Screening results: band gaps for crystals that contain oxygen

Using VASP with rSCAN, we computed the band gaps for a set of 16 crystals that contain oxygen, listed in the table that follows. All calculations start from structures relaxed earlier with PBEsol. The column with the mean atomic mass needs no calculation, since it follows from the chemical formula.

| crystal | mean atomic mass (u) | band gap (eV) |
|---|---|---|
| TiO2 (P4_2/mnm) | 26.6 | 2.2 |
| CaHfSnPbO6 (F-43m) | 64.0 | 3.9 |
| Sc2AlInO6 (P-6m2) | 32.8 | 3.0 |
| HfVO4 (I-4m2) | 48.9 | 0.0 |
| MoO2 (fluorite) | 42.6 | 1.2 |
| SrSn2PbO6 (Fm-3m) | 62.8 | 2.1 |
| Y2CuO4 (I4/mmm) | 43.6 | 0.0 |
| BaZrTiSnO6 (F-43m) | 49.1 | 2.6 |
| KNb2BiO6 (I-42m) | 53.0 | 0.0 |
| Ba2TaSnO6 (P4/mmm) | 67.0 | 0.0 |
| Ba2ReGeO6 (P-3m1) | 62.9 | 0.9 |
| Ba3Sc2O6 (I4/mmm) | 54.4 | 2.3 |
| SnSiO4 (C222_1) | 35.1 | 3.6 |
| NaLaZr2O6 (Imm2) | 44.0 | 4.3 |
| SiGeSn2O8 (Pmmm) | 38.8 | 1.7 |
| CdCuO2 (P2_1/m) | 52.0 | 0.0 |

Across this set, knowing the band gap of a crystal says little about its mean atomic mass.